## Computed maximum gap near the Fermi level and defect formation energy of point defects in crystals that contain hafnium

Here are 16 point defects in crystals that contain hafnium with their maximum gap near the Fermi level and defect formation energy. None of these numbers were measured. They come from PBE+D3(BJ) calculations run in GPAW.

| crystal | crystal structure | defect | max. gap near the Fermi level (eV) | defect formation energy (eV) |
|---|---|---|---|---|
| HfCl4 | P2/c | Cl vacancy (2-fold site), cell of 29 atoms | 2.52 | 4.036 |
| HfNCl | R-3m | Cl vacancy, cell of 23 atoms | 2.17 | 4.115 |
| HfBrN | Pmmn | N-on-Br antisite, cell of 24 atoms | 1.45 | 5.441 |
| HfSeS | P3m1 | S vacancy, +1.5% biaxial strain in the (0001) plane, cell of 26 atoms | 1.00 | 4.138 |
| Hf3SeS5 | Cm | Hf vacancy (next to 5 S and 1 Se), cell of 26 atoms | 0.96 | 7.910 |
| Hf2TiS6 | C2/m | S vacancy (next to 2 Hf and 1 Ti), cell of 26 atoms | 0.88 | 3.260 |
| HfS2 | CdI2 type | Li interstitial, −1% biaxial strain in the (0001) plane, cell of 28 atoms | 0.84 | -1.877 |
| HfSnS4 | P-3m1 | S vacancy (next to 3 Sn), cell of 23 atoms | 0.54 | 1.930 |
| ZrHfSe2S2 | P3m1 | S interstitial, cell of 25 atoms | 0.53 | 1.092 |
| Zr2Hf2Se7S | Pm | S-on-Hf antisite (next to 6 Se), cell of 24 atoms | 0.52 | 5.200 |
| HfSn3SeS7 | P3m1 | S vacancy (site 1 of 7), cell of 35 atoms | 0.51 | 4.020 |
| HfSe2 | CdI2 type | Se vacancy, −1.5% biaxial strain in the (0001) plane, cell of 26 atoms | 0.49 | 1.444 |
| ZrHfSe4 | P-3m1 | Hf vacancy, +1.5% biaxial strain in the (0001) plane, cell of 23 atoms | 0.48 | 5.960 |
| HfSnSe2S2 | P2/m | Se interstitial, cell of 25 atoms | 0.43 | 1.135 |
| ZrHf3Se2S6 | Cm | Se-on-S antisite (site 4 of 6), cell of 24 atoms | 0.37 | 0.551 |
| HfPtS4 | P2/m | Hf vacancy, +1.6% biaxial strain in the (100) plane, cell of 23 atoms | 0.27 | 7.229 |

The maximum gap near the Fermi level ranges from 0.27 eV for the Hf vacancy in HfPtS4 up to 2.52 eV for the Cl vacancy in HfCl4. In this set, the maximum gap near the Fermi level does not track the defect formation energy. The two seem unrelated. Compare the Cl vacancy in HfNCl and the S vacancy in HfSeS. Their defect formation energy barely differs: 4.115 eV against 4.138 eV. Their maximum gap near the Fermi level does: 2.17 eV against 1.00 eV.